For 16 films with (100) faces, the electron affinity, band gap and ionisation energy were calculated with HSE06@PBE. The program used was GPAW 26.7.0. The table below shows the results. Before these calculations, the structures had been relaxed with PBE, which is a different method.

| crystal | crystal structure | film | electron affinity (eV) | band gap (eV) | ionisation energy (eV) |
|---|---|---|---|---|---|
| Na3HF2(100) | C2/m | 15.1 Å | 0.83 | 4.47 | 5.30 |
| SiGe(100) | Pmma | 11.9 Å, H-capped | 3.28 | 1.56 | 4.84 |
| GaAlN2(100) | Pca2_1 | 5.5 Å | 3.15 | 3.34 | 6.49 |
| ZnSiN2(100) | Pna2_1 | 13.2 Å | 3.13 | 3.40 | 6.53 |
| Si2SnC3(100) | Imm2 | 9.7 Å | 4.60 | 1.05 | 5.65 |
| SrAgSeF(100) | P4/nmm | 6.3 Å | 2.89 | 1.43 | 4.32 |
| AlGaO3(100) | C2/m | 17.7 Å | 3.43 | 4.76 | 8.20 |
| Si2Ge(100) | C2/m | 5.9 Å, H-capped | 3.07 | 2.17 | 5.24 |
| MgSiO3(100) | C2/m | 12.6 Å | 2.78 | 6.32 | 9.10 |
| Al2Ga3As5(100) | Imm2 | 4.1 Å | 3.44 | 2.38 | 5.82 |
| Al2GaAs3(100) | Imm2 | 10.2 Å | 4.10 | 1.49 | 5.59 |
| CsLiBr2(100) | P4/nmm | 7.8 Å | 1.54 | 5.18 | 6.72 |
| Ag2IBr(100) | P4/nmm | 8.6 Å | 4.07 | 2.43 | 6.50 |
| In2Se3(100) | Imm2 | 10.4 Å | 4.34 | 1.95 | 6.29 |
| HfO2(100) | Pca2_1 | 5.3 Å | 2.62 | 5.89 | 8.51 |
| MgSiN2(100) | Pna2_1 | 5.3 Å | 2.22 | 3.49 | 5.71 |

When the crystals are compared by electron affinity, those with a larger electron affinity mostly have a smaller band gap. The tendency does not hold for Ag2IBr(100) and SrAgSeF(100). For Ag2IBr(100), the electron affinity is 4.07 eV and the band gap is 2.43 eV. For SrAgSeF(100), they are 2.89 eV and 1.43 eV. So Ag2IBr(100) has the larger electron affinity but the larger band gap. The electron affinity is largest for Si2SnC3(100), at 4.60 eV, and smallest for Na3HF2(100), at 0.83 eV.